For 11 crystals of space group P6_3/mmc, the elastic constant C12 and band gap were obtained from r2SCAN calculations carried out with GPAW, and the results are collected in the following table. The mean atomic mass is obtained from the formula, not from the computational results.

```
crystal  C12 (GPa)  band gap (eV)  mean atomic mass (u)
CsLiS        13.91          2.748                  57.3
RbLiS        15.07          2.938                  41.5
Na3Sb        15.50          0.982                  47.7
KLiS         16.90          3.383                  26.0
NaLiS        28.83          3.834                  20.7
NaBeAs       35.03          1.672                  35.6
NaAuTe       66.77          0.000                 115.9
Al           66.98          0.000                  27.0
NaCuAs       69.93          0.000                  53.8
NaAuSe       98.71          0.000                  99.6
MoB2        181.48          0.000                  39.2
```

As a rule, those crystals whose band gap is larger have an elastic constant C12 that is lower. An exception is NaLiS compared with CsLiS. Its band gap is larger: 3.834 eV versus 2.748 eV. Its elastic constant C12 is higher: 28.83 GPa versus 13.91 GPa.